Below are 10 arsenic-doped crystals with their change in volume per atom and distance to the site's neighbours, each calculated with MACE-MPA-0 using MACE 0.3.16.

```
crystal    crystal structure                                                                defect  change in volume (%)  mean distance to neighbours (Å)
Ca2ZrHfS6                 R3                                            As-doped, cell of 30 atoms                 0.902                           2.8482
PdTe               NiAs type                                            As-doped, cell of 48 atoms                −0.841                           2.6883
Cd3Se2S                   R3                                            As-doped, cell of 24 atoms                 1.190                           2.6182
HgSe                     R3m   As-doped, −1.2% biaxial strain in the (111) plane, cell of 32 atoms                −0.233                           2.5753
Ge15Sn                  P3m1                                            As-doped, cell of 48 atoms                 0.010                           2.5351
Ge7Sn                     Cm                                            As-doped, cell of 32 atoms                −1.356                           2.5248
GaInP2                    Cm                                            As-doped, cell of 36 atoms                 0.876                           2.4691
Si9Sn                    R3m                                            As-doped, cell of 40 atoms                −1.484                           2.4465
Zn2TeSe                P-4m2                                            As-doped, cell of 32 atoms                −1.257                           2.4261
SiC                 wurtzite  As-doped, +1.5% biaxial strain in the (0001) plane, cell of 36 atoms                 1.943                           2.2428
```

As-doped SiC has the largest change in volume per atom in the table (1.943 %), and As-doped Si9Sn has the smallest (−1.484 %). Across these entries, change in volume per atom and distance to the site's neighbours vary without a clear connection.